### Calculated change in volume per atom and distance to the site's neighbours for niobium-doped crystals

The following table holds calculated values of the change in volume per atom and distance to the site's neighbours for 11 niobium-doped crystals. The calculations were done with PET-OMat-S+D3(BJ) in UPET.

| crystal | crystal structure | defect | change in volume (%) | mean distance to neighbours (Å) |
|---|---|---|---|---|
| SnSe2 | P6_3mc | Nb-doped, −3% biaxial strain in the (0001) plane, cell of 24 atoms | −0.700 | 2.606 |
| WMoTe2Se2 | P3m1 | Nb-doped, cell of 24 atoms | 0.486 | 2.670 |
| PtSnS4 | P2/m | Nb-doped, cell of 24 atoms | 2.700 | 2.501 |
| WMoSe3S | P3m1 | Nb-doped, cell of 24 atoms | 0.476 | 2.513 |
| WMoSe2S2 | P3m1 | Nb-doped, cell of 48 atoms | 0.330 | 2.508 |
| WMoTe2S2 | P-6m2 | Nb-doped, cell of 24 atoms | 0.164 | 2.487 |
| HfSnS4 | P-3m1 | Nb-doped, cell of 24 atoms | −2.041 | 2.504 |
| WMoO4 | P-6m2 | Nb-doped, cell of 24 atoms | 1.096 | 2.095 |
| WMoSe4 | P-6m2 | Nb-doped, cell of 24 atoms | 0.472 | 2.569 |
| ZrTiS4 | P-3m1 | Nb-doped, cell of 24 atoms | −2.708 | 2.476 |
| HfSe2 | CdI2 type | Nb-doped, cell of 27 atoms | −1.845 | 2.629 |

The change in volume per atom is largest for Nb-doped PtSnS4 (2.700 %) and smallest for Nb-doped ZrTiS4 (−2.708 %). No clear tendency is found when the change in volume per atom is compared with the distance to the site's neighbours in this set. The distance to the site's neighbours is almost equal for Nb-doped PtSnS4 (2.501 Å) and Nb-doped WMoSe2S2 (2.508 Å), whereas the change in volume per atom differs clearly, at 2.700 % against 0.330 %. Averaged over the 6 crystals that contain molybdenum, the change in volume per atom comes to 0.504 %. The other crystals give a mean of −0.919 %.